### Computed density of states near the Fermi level, mean nearest-neighbour distance and density of crystals of space group P3m1 that contain sulfur

We calculated the density of states near the Fermi level, mean nearest-neighbour distance and density of 11 crystals of space group P3m1 that contain sulfur with rev-vdW-DF2, using VASP 6.6.1, and collected the results in the table below. The mean atomic mass was not a result of the calculations but followed from the chemical formula.

```
crystal     DOS within 0.2 eV of the Fermi level (states/eV per atom)  mean nearest-neighbour distance (Å)  mean atomic mass (u)  density (g/cm³)
ReMoTe3S                                                          0.6                               2.6177                 116.2              8.3
TaNbTe3S                                                          1.1                               2.6974                 114.8              7.6
HfTeS                                                             0.3                               2.7143                 112.7              7.2
Sn2Te3S                                                           0.5                               2.9203                 108.7              6.0
ReSnTe2S2                                                         0.8                               2.8310                 104.0              7.4
TiPt2Se3S3                                                        0.2                               2.4734                  85.7              7.1
Nb2PtSe4S2                                                        0.5                               2.5291                  84.5              6.7
CuBiS2                                                            0.5                               2.4117                  84.2              6.0
Nb2TeSeS2                                                         0.9                               2.5501                  76.1              5.8
TiWSeS3                                                           0.3                               2.4427                  67.8              5.9
MoSnS4                                                            0.2                               2.5016                  57.1              4.6
```

The mean nearest-neighbour distance tended to rise with the mean atomic mass. The comparison of ReMoTe3S with Sn2Te3S ran counter to this: a mean atomic mass of 116.2 u against 108.7 u came with a mean nearest-neighbour distance of 2.6177 Å against 2.9203 Å, so the mean nearest-neighbour distance of ReMoTe3S was smaller. Of the crystals listed, Sn2Te3S had the largest mean nearest-neighbour distance (2.9203 Å) and CuBiS2 the smallest (2.4117 Å).